Table of volume per atom and formation energy for crystals of four elements

The table lists the volume per atom and formation energy of 11 crystals of four elements, calculated with PBE in VASP. Unlike the other columns, the mean atomic mass is fixed by the formula alone.

```
crystal,structure,volume per atom (Å³),mean atomic mass (u),formation energy (eV/atom)
TiW2CN2,P-6m2,10.2,76,-0.755
CoNi2RuSi8,P2/m,13.7,42,-0.380
PrNi2GeB,Cmcm,15.4,68,-0.406
TmNiIrAs2,P4/nmm,17.2,114,-0.673
InBiSO2,I4mm,17.2,78,-0.918
Li2MnCd2Si3,Pn-3m,17.3,47,0.294
Dy4Ni3Ge7P,Pmm2,18.4,91,-0.714
Sc3Zr3FeTe2,Amm2,21.5,80,-0.580
CuAgSnBi,Pmm2,23.1,125,0.059
Cd2Sn2Te3Se,P4/mmm,29.5,116,-0.318
Sc2Sb2Te3Se3,Pm,31.2,95,-0.798
```

Li2MnCd2Si3 has the highest formation energy in the table, 0.294 eV/atom, and InBiSO2 the lowest, -0.918 eV/atom. Sorting by formation energy gives no clear ordering of the volume per atom.

PBE tends to overestimate volumes slightly. The densities are therefore slightly too low.